## Computed Debye temperature, minimum optical phonon frequency and maximum zone-centre phonon frequency without LO shift for a set of crystals that contain indium

The following values of Debye temperature, minimum optical phonon frequency and maximum zone-centre phonon frequency without LO shift for 15 crystals that contain indium are calculated, not measured. The calculations used PBE as implemented in the unnamed plane-wave code.

```
crystal              elastic Debye temperature (K)  min. optical phonon at Γ (cm⁻¹)  max. phonon at Γ, no LO shift (cm⁻¹)
Al2InCuO4 (P-6m2)                           576.56                               58                                 758.4
ScInCu2O4 (P-3m1)                           390.28                               45                                 699.3
GaInCu2O4 (P-3m1)                           374.84                               44                                 690.7
Sc8Al2GaInN12 (P-1)                         759.75                              117                                 685.2
In3BAs2P2 (R3m)                             273.66                               37                                 677.0
ScAl2In3N6 (P31m)                           484.73                              130                                 663.6
AlInCdO4 (R3m)                              372.59                               69                                 645.2
GaInO3 (R-3)                                472.88                              124                                 609.7
YInN2 (P4/nmm)                              517.72                               89                                 578.9
InN (wurtzite)                              373.04                               84                                 539.8
In3O4 (Fd-3m)                               319.00                               77                                 436.3
In2S3 (R-3c)                                258.56                               59                                 317.0
In2SbP (P3m1)                               218.58                               35                                 278.6
Lu3InS4 (Pm-3m)                             247.29                               42                                 244.0
InAuSn2 (P-3m1)                             130.71                               51                                 123.8
```

Crystals with a higher Debye temperature generally have a higher maximum zone-centre phonon frequency without LO shift as well, though not without exception. Compare YInN2 and GaInCu2O4: the Debye temperature is higher for YInN2 (517.72 K as opposed to 374.84 K), yet the maximum zone-centre phonon frequency without LO shift of YInN2 is lower, at 578.9 cm⁻¹ against 690.7 cm⁻¹. Crystals that contain aluminium, of which there are 4, have a mean Debye temperature of 548.41 K. The rest average 325.14 K. Of the crystals listed, Sc8Al2GaInN12 has the highest Debye temperature (759.75 K) and InAuSn2 the lowest (130.71 K).